## Crystals that contain arsenic compared by formation energy, density and mean nearest-neighbour distance

For 6 crystals that contain arsenic, the formation energy, density and mean nearest-neighbour distance were computed with LDA, using CP2K. The results are given in the table.

```
crystal      structure  formation energy (eV/atom)  density (g/cm³)  mean nearest-neighbour distance (Å)
GaTlAsP            R3m                     -0.0643             6.47                               2.4248
Ga4SbAs2P        P-42m                     -0.2726             5.27                               2.4234
Ga4SbAsP2           Cm                     -0.2962             5.03                               2.3832
AlGa3InAsP4         Cm                     -0.3971             4.31                               2.3674
Ga3AsN2         Cmc2_1                     -0.4871             6.13                               2.0378
GaB2AsN4            Pm                     -0.3919             5.35                               1.6706
```

Looking at the mean nearest-neighbour distance column, the largest value is 2.4248 Å for GaTlAsP and the smallest is 1.6706 Å for GaB2AsN4. Crystals with a higher formation energy mostly have a larger mean nearest-neighbour distance as well, though this is a tendency and not a strict rule. GaB2AsN4 and AlGa3InAsP4 go against this trend. GaB2AsN4 has the higher formation energy of the two (-0.3919 eV/atom against -0.3971 eV/atom), yet its mean nearest-neighbour distance (1.6706 Å) is smaller than that of AlGa3InAsP4 (2.3674 Å).